Using LAMMPS 22 Jul 2025 and Tersoff, we calculated the maximum shift of a host atom and outward shift of the neighbours for 14 silicon vacancies, and the table shows the results.

| crystal | crystal structure | defect | max. shift of a host atom (Å) | mean outward shift of neighbours (Å) |
|---|---|---|---|---|
| Si2Ge | I-4m2 | Si vacancy (next to 4 Ge), cell of 29 atoms | 0.13 | 0.13 |
| SiGe3 | P3m1 | Si vacancy (site 2 of 2), cell of 31 atoms | 0.14 | 0.13 |
| Si7Ge | I-42m | Si vacancy (site 3 of 3), cell of 31 atoms | 0.20 | 0.20 |
| SiC | R3m | Si vacancy, −1% biaxial strain in the (111) plane, cell of 53 atoms | 0.38 | 0.37 |
| Si3C | R-3m | Si vacancy (next to 4 Si), cell of 31 atoms | 0.41 | -0.25 |
| Si5C | P-6m2 | Si vacancy (site 4 of 5), cell of 35 atoms | 0.49 | -0.30 |
| Si15Ge | Cm | Si vacancy (site 8 of 15), cell of 47 atoms | 0.64 | -0.01 |
| Si3Ge | Amm2 | Si vacancy (next to 1 Ge and 3 Si), +0.75% biaxial strain in the (11-20) plane, cell of 31 atoms | 0.78 | 0.62 |
| SiO2 | I-4 | Si vacancy, cell of 35 atoms | 0.79 | -0.37 |
| Si3Ge4 | R3m | Si vacancy (site 5 of 6), cell of 41 atoms | 1.15 | -0.46 |
| Si7Ge3 | Cm | Si vacancy (site 1 of 7), cell of 29 atoms | 1.15 | -0.45 |
| SiGe | Pmc2_1 | Si vacancy (next to 2 Ge and 2 Si), cell of 23 atoms | 1.82 | -0.51 |
| Si5Ge3 | P3m1 | Si vacancy (site 5 of 5), cell of 31 atoms | 2.52 | -0.63 |
| Si11Ge3 | R3m | Si vacancy (site 9 of 11), cell of 41 atoms | 2.55 | -0.62 |

A larger outward shift of the neighbours mostly comes with a smaller maximum shift of a host atom. Not every crystal fits. The Si vacancy in Si3Ge has an outward shift of the neighbours of 0.62 Å and the Si vacancy in Si2Ge one of 0.13 Å, so the outward shift of the neighbours of the Si vacancy in Si3Ge is larger. Yet the maximum shift of a host atom of the Si vacancy in Si3Ge is larger: 0.78 Å against 0.13 Å. No crystal in the table exceeds the outward shift of the neighbours of the Si vacancy in Si3Ge, at 0.62 Å, and none falls below that of the Si vacancy in Si5Ge3, at -0.63 Å.